Crystals of space group R3m compared by Fermi velocities

I run LDA calculations in FLEUR for 15 crystals of space group R3m, and the table shows the resulting Fermi velocities. Before these calculations, rev-vdW-DF2 serves to relax the crystal structures. I include the mean atomic mass for comparison, but it comes straight from the formula, not from the calculations.

```json
[
  {"crystal": "ReTe2", "mean atomic mass (u)": 147.1, "mean Fermi velocity (×10⁵ m/s)": 2.45},
  {"crystal": "HgSbAs", "mean atomic mass (u)": 132.4, "mean Fermi velocity (×10⁵ m/s)": 6.38},
  {"crystal": "AgInTe2", "mean atomic mass (u)": 119.5, "mean Fermi velocity (×10⁵ m/s)": 5.91},
  {"crystal": "GaAgTe2", "mean atomic mass (u)": 108.2, "mean Fermi velocity (×10⁵ m/s)": 6.27},
  {"crystal": "TiTe2", "mean atomic mass (u)": 101.0, "mean Fermi velocity (×10⁵ m/s)": 2.47},
  {"crystal": "ReSeS", "mean atomic mass (u)": 99.1, "mean Fermi velocity (×10⁵ m/s)": 3.30},
  {"crystal": "TaSeS", "mean atomic mass (u)": 97.3, "mean Fermi velocity (×10⁵ m/s)": 2.65},
  {"crystal": "MnNiTe2", "mean atomic mass (u)": 92.2, "mean Fermi velocity (×10⁵ m/s)": 3.92},
  {"crystal": "VGaSn2", "mean atomic mass (u)": 89.5, "mean Fermi velocity (×10⁵ m/s)": 3.57},
  {"crystal": "LiGaTe2", "mean atomic mass (u)": 83.0, "mean Fermi velocity (×10⁵ m/s)": 5.72},
  {"crystal": "MnNiSe2", "mean atomic mass (u)": 67.9, "mean Fermi velocity (×10⁵ m/s)": 3.02},
  {"crystal": "VGaGe2", "mean atomic mass (u)": 66.5, "mean Fermi velocity (×10⁵ m/s)": 4.46},
  {"crystal": "NbS2", "mean atomic mass (u)": 52.3, "mean Fermi velocity (×10⁵ m/s)": 2.34},
  {"crystal": "MnNiS2", "mean atomic mass (u)": 44.4, "mean Fermi velocity (×10⁵ m/s)": 2.49},
  {"crystal": "BSbN2", "mean atomic mass (u)": 40.1, "mean Fermi velocity (×10⁵ m/s)": 4.78}
]
```

In this table, the mean atomic mass does not follow the Fermi velocity in any clear way. The Fermi velocity ranges from 2.34 ×10⁵ m/s for NbS2 up to 6.38 ×10⁵ m/s for HgSbAs.